The table below lists the lattice parameter a and effective electron mass of 7 crystals of space group P6_3/mmc that contain sulfur, calculated with LDA in CP2K.

```
crystal  a (Å)  electron mass (mₑ)
AlInS3    3.91                0.14
GaS       3.54                0.60
Zr2SN2    3.57                0.42
MoS2      3.13                0.55
GaCuS2    3.55                0.29
InS       3.82                0.12
PbS       4.87                0.22
```

At the top of the range for effective electron mass is GaS, with 0.60 mₑ. At the bottom is InS, with 0.12 mₑ. If the crystals are compared in pairs, the one with the larger lattice parameter a usually has the smaller effective electron mass. The trend does not hold everywhere. Compare PbS and InS, with a lattice parameter a of 4.87 Å and 3.82 Å respectively. Although PbS has the larger lattice parameter a, its effective electron mass of 0.22 mₑ is larger than the 0.12 mₑ found for InS. With a lattice parameter a of 3.54 Å, GaS is very close to GaCuS2 (3.55 Å), but the effective electron mass differs markedly between the two (0.60 mₑ against 0.29 mₑ).